Films that contain carbon, with work function and mean nearest-neighbour distance

We calculated the work function and mean nearest-neighbour distance of 11 films that contain carbon with PBEsol, using GPAW. The table collects the results.

```
crystal          crystal structure                     film  work function (eV)  mean nearest-neighbour distance (Å)
Hf2TiC3(001)                     –  14 Å, Ti at the surface               4.831                                 2.20
MoSi3C4(11-20)                P3m1                    7.7 Å               4.776                                 1.86
NbC(10-10)               NiAs type                    5.4 Å               3.803                                 2.13
WMo2C3(010)                     Cm                    7.2 Å               4.451                                 2.10
W5Si5Ge3C2(100)                  –    8 Å, C at the surface               4.778                                 2.38
Nb2CN(10-10)                 P-3m1                   10.4 Å               3.592                                 2.15
YNi2B2C(100)                I4/mmm                    5.3 Å               4.157                                 1.82
SiC2(10-11)                  P-3m1                   11.9 Å               4.469                                 1.62
HfC(11-20)                  P6_3mc                    7.6 Å               3.754                                 2.17
TaVC(11-20)                   P3m1                    7.5 Å               3.620                                 2.02
TaVC2(110)                  P4/mmm                    8.6 Å               3.919                                 2.06
```

In this table the mean nearest-neighbour distance and the work function show no clear relation. The mean nearest-neighbour distance of Hf2TiC3(001) is 2.20 Å, that of HfC(11-20) 2.17 Å, close to each other. Yet the work function is 4.831 eV for Hf2TiC3(001) and 3.754 eV for HfC(11-20). Mean work function: 4.674 eV for the 3 crystals that contain silicon, 4.016 eV for all others. The work function ranges from 3.592 eV for Nb2CN(10-10) up to 4.831 eV for Hf2TiC3(001).